**Films that contain oxygen compared by ionisation energy and electron affinity**

The table lists ionisation energy and electron affinity for 9 films that contain oxygen, calculated at the PBE level with VASP. Geometries come from an earlier relaxation with r2SCAN.

```
crystal        crystal structure    film  ionisation energy (eV)  electron affinity (eV)
ScAlO3(11-20)                R3c   5.1 Å                    6.39                    2.83
K2O(110)            antifluorite  11.2 Å                    2.50                    1.43
Sc2O3(0001)                P-3m1  16.7 Å                    6.86                    3.18
SiO2(0001)                P3_221   9.1 Å                    8.33                    4.51
ZrSiO4(110)             I4_1/amd   9.4 Å                    7.77                    3.53
GeO2(110)                 rutile   6.3 Å                    8.03                    5.97
ZrO2(001)                 P2_1/c  10.3 Å                    7.00                    3.43
NaCoO2(11-20)               R-3m   5.8 Å                    3.41                    3.36
NaNO2(010)                  Imm2   8.1 Å                    6.23                    4.44
```

A higher ionisation energy tends to go with a larger electron affinity. Counter to this, the electron affinity of ScAlO3(11-20) (2.83 eV) is smaller than that of NaCoO2(11-20) (3.36 eV), although ScAlO3(11-20) has the higher ionisation energy (6.39 eV against 3.41 eV).